Calculated net spin moment per atom and density of states near the Fermi level for films with (100) faces

Below, the net spin moment per atom and density of states near the Fermi level are listed for 12 films with (100) faces. These values were obtained from calculations with PBEsol in GPAW 26.7.0 with local orbitals.

| crystal | crystal structure | film | net moment per atom (μB) | DOS within 0.2 eV of the Fermi level (states/eV per atom) |
|---|---|---|---|---|
| CoRuSi2(100) | P2_1 | 9.1 Å | 0.00 | 0.5 |
| CuSnO2(100) | I4mm | 7.7 Å | 0.07 | 0.5 |
| TiRuO4(100) | Cmmm | 6.5 Å | 0.00 | 0.7 |
| TiVSiGe(100) | – | 7 Å, V at the surface | 0.26 | 0.8 |
| CoCu4(100) | C2/m | 7.3 Å | 0.32 | 0.8 |
| CoCu(100) | P4/nmm | 3.6 Å | 0.91 | 0.9 |
| CaFe2AsP(100) | I4mm | 3.9 Å | 0.65 | 1.0 |
| FeCo(100) | Cmmm | 5.6 Å | 2.26 | 1.1 |
| FeCo4(100) | C2/m | 3.6 Å | 2.01 | 1.2 |
| InCo2Sb(100) | P2_1 | 4.9 Å | 0.60 | 1.2 |
| AlCo2Pt(100) | I4/mmm | 3.6 Å | 0.79 | 1.2 |
| CaMnSn(100) | P4/nmm | 4.4 Å | 1.29 | 1.2 |

A tendency can be seen for the density of states near the Fermi level to be higher where the net spin moment per atom is larger. This does not hold for CoCu(100) and InCo2Sb(100). The net spin moment per atom of CoCu(100) is larger (0.91 μB against 0.60 μB), but its density of states near the Fermi level is lower, at 0.9 states/eV per atom against 1.2 states/eV per atom. A mean net spin moment per atom of 1.64 μB is found for the 3 crystals that contain iron, compared with 0.47 μB for the rest.